## Volume per atom, band gap and density in a set of crystals that contain chlorine

This table covers 7 crystals that contain chlorine. For each crystal it gives the volume per atom, band gap and density. The values come from calculations with GFN1-xTB, run in tblite.

| crystal | structure | volume per atom (Å³) | band gap (eV) | density (g/cm³) |
|---|---|---|---|---|
| Ag2BrCl | P-4m2 | 29.639 | 2.63 | 4.637 |
| CuAg3Cl4 | P-43m | 25.621 | 1.87 | 4.285 |
| CuAgCl2 | P-4m2 | 23.819 | 1.75 | 4.223 |
| Ag2Cl3 | R-3c | 23.428 | 0.00 | 4.566 |
| Ag4BrCl3 | Pm-3m | 22.623 | 1.64 | 5.668 |
| LiAg3Br2Cl2 | P4mm | 22.391 | 1.52 | 5.203 |
| Cu3AuCl4 | I4/mmm | 18.161 | 0.00 | 6.051 |

Crystals with a larger band gap mostly have a larger volume per atom as well. LiAg3Br2Cl2 and Ag2Cl3 go against this tendency. The band gap of LiAg3Br2Cl2 is larger, at 1.52 eV against 0.00 eV. Yet its volume per atom is smaller, at 22.391 Å³ against 23.428 Å³. The largest volume per atom belongs to Ag2BrCl. The smallest volume per atom belongs to Cu3AuCl4.